Here are calculated values for 10 point defects in crystals that contain nitrogen, covering outward shift of the neighbours and maximum shift of a host atom, obtained with PBEsol using VASP 6.6.1.

```
crystal    crystal structure                                                              defect  mean outward shift of neighbours (Å)  max. shift of a host atom (Å)
Ga2AsN                 P-4m2                                 Ga-on-As antisite, cell of 32 atoms                                   0.1                           0.31
Sc4AlInN6                 Cm                          Sc vacancy (site 3 of 4), cell of 35 atoms                                   0.2                           0.21
Al5InN6                   Cm                          Al vacancy (site 3 of 5), cell of 23 atoms                                   0.2                           0.21
HfTi2N3               I4/mmm                                        Ti vacancy, cell of 29 atoms                                   0.1                           0.14
ZrTiN2                P4/mmm                 N vacancy (next to 2 Ti and 4 Zr), cell of 31 atoms                                   0.1                           0.11
Ti2CN                 P4/mmm  N vacancy, +1% biaxial strain in the (001) plane, cell of 31 atoms                                   0.1                           0.11
Hf3C2N                  Immm                                         N vacancy, cell of 29 atoms                                   0.1                           0.10
Zr4CN3                 Pm-3m                  Zr vacancy (next to 2 C and 4 N), cell of 31 atoms                                   0.1                           0.08
TaNb3N4                P-6m2                          Nb vacancy (site 2 of 2), cell of 31 atoms                                   0.0                           0.07
NbMoN2                 P-6m2                                 Mo-on-Nb antisite, cell of 36 atoms                                   0.0                           0.02
```

Looking at the maximum shift of a host atom, the extremes are the Ga-on-As antisite in Ga2AsN at 0.31 Å and the Mo-on-Nb antisite in NbMoN2 at 0.02 Å. There is a general tendency for the outward shift of the neighbours to be larger where the maximum shift of a host atom is larger, with some exceptions. This does not hold for the Ga-on-As antisite in Ga2AsN and the Sc vacancy in Sc4AlInN6: the maximum shift of a host atom of the Ga-on-As antisite in Ga2AsN is larger (0.31 Å compared with 0.21 Å), but its outward shift of the neighbours is smaller, 0.1 Å against 0.2 Å.